This brief covers 13 crystals that contain indium. Their density and volume per atom were calculated with PW91, run in GPAW 26.7.0. The mean atomic mass is not a calculated result but follows from the formula.

```
crystal       structure  mean atomic mass (u)  density (g/cm³)  volume per atom (Å³)
Al3InAs4          P-43m                    62             4.15                 24.80
In2CdO4          spinel                    58             6.73                 14.31
InAlSb2             R3m                    96             4.88                 32.79
AlGaInAs3          P3m1                    73             4.74                 25.49
AlInBi2             R3m                   140             6.41                 36.26
ScGaIn2O6            R3                    44             6.11                 11.97
AlGa4InP6          P3m1                    51             3.82                 21.98
AlIn2As3          I-4m2                    80             4.89                 27.23
Ga5InSb2AsP3         Pm                    73             4.81                 25.17
GaIn3AsP3          Pmm2                    73             4.72                 25.62
InAuTe2             R3m                   142             6.83                 34.48
AlIn2N3           I-4m2                    50             5.92                 13.97
ScIn3O6              R3                    49             6.29                 12.81
```

Where the volume per atom is larger, the mean atomic mass is mostly higher too. AlInBi2 and InAuTe2 run against this: AlInBi2 has the larger volume per atom (36.26 Å³ against 34.48 Å³), yet its mean atomic mass is lower, 140 u against 142 u. AlInBi2 has the largest volume per atom (36.26 Å³), while ScGaIn2O6 has the smallest volume per atom (11.97 Å³).